We calculate the densities of states near the Fermi level of 10 crystals of three elements with PBEsol, using VASP 6.6.1, and collect the values in the table below. Before these calculations, the crystal structures are relaxed with r2SCAN. The mean atomic mass is given by the formula and is not a calculated result.

\begin{tabular}{lrrr}
\hline
crystal & structure & mean atomic mass (u) & DOS within 0.2 eV of the Fermi level (states/eV per atom) \\
\hline
Cu2SiP2 & Pmmm & 43 & 0.406 \\
Si3Sn2C3 & Pm & 45 & 0.252 \\
Al2Cu5Rh & R-3m & 59 & 0.304 \\
NaCu4Sb2 & R-3m & 74 & 0.257 \\
Zr2SnC & P6\_3/mmc & 78 & 0.394 \\
NaPd4Sb2 & R-3m & 99 & 0.500 \\
SrPd2Sb2 & P4/nmm & 109 & 0.472 \\
YPd2Sb2 & P4/nmm & 109 & 0.495 \\
In8AuSb & C222 & 124 & 0.461 \\
HgRhPb4 & I422 & 189 & 0.581 \\
\hline
\end{tabular}

In most cases, a crystal with a higher density of states near the Fermi level also has a higher mean atomic mass. Cu2SiP2 and NaCu4Sb2 go against this tendency: Cu2SiP2 has the higher density of states near the Fermi level (0.406 states/eV per atom against 0.257 states/eV per atom), yet its mean atomic mass is lower (43 u against 74 u). The density of states near the Fermi level ranges from 0.252 states/eV per atom for Si3Sn2C3 to 0.581 states/eV per atom for HgRhPb4.